This table lists the defect formation energy and gap between filled and empty levels of 11 oxygen vacancies, calculated with LDA in VASP.

\begin{tabular}{lrrrr}
\hline
crystal & crystal structure & defect & defect formation energy (eV) & gap between filled and empty levels (eV) \\
\hline
MgSiO3 & R-3 & O vacancy, cell of 39 atoms & 7.2 & 3.940 \\
YScTa2O8 & P2 & O vacancy (next to 1 Sc, 1 Ta and 1 Y), cell of 23 atoms & 7.2 & 0.656 \\
YAl3O6 & R3 & O vacancy (4-fold site), cell of 39 atoms & 7.2 & 2.247 \\
BaSrTiSnO6 & Pmm2 & O vacancy (next to 1 Ti), cell of 29 atoms & 6.6 & 0.000 \\
KLaTi2O6 & P4/mmm & O vacancy (site 3 of 3), cell of 39 atoms & 6.3 & 0.000 \\
NbBO4 & I4\_1/amd & O vacancy, cell of 35 atoms & 5.8 & 0.397 \\
K2TaNbO6 & P4/mmm & O vacancy (next to 2 Nb), cell of 29 atoms & 5.8 & 0.000 \\
SnSiO4 & P-42\_1m & O vacancy (3-fold site), cell of 23 atoms & 4.9 & 1.910 \\
VCd2AsO7 & Cm & O vacancy (site 3 of 5), cell of 32 atoms & 4.6 & 0.828 \\
SiGeSn2O8 & Cmm2 & O vacancy (site 3 of 4), cell of 23 atoms & 4.5 & 1.479 \\
Mg2PtO4 & Imma & O vacancy (next to 3 Mg and 1 Pt), cell of 27 atoms & 4.4 & 0.844 \\
\hline
\end{tabular}

The values of the gap between filled and empty levels and of the defect formation energy appear unrelated across these crystals. The mean gap between filled and empty levels is 2.443 eV for the 3 crystals that contain silicon and 0.621 eV for the rest of the table.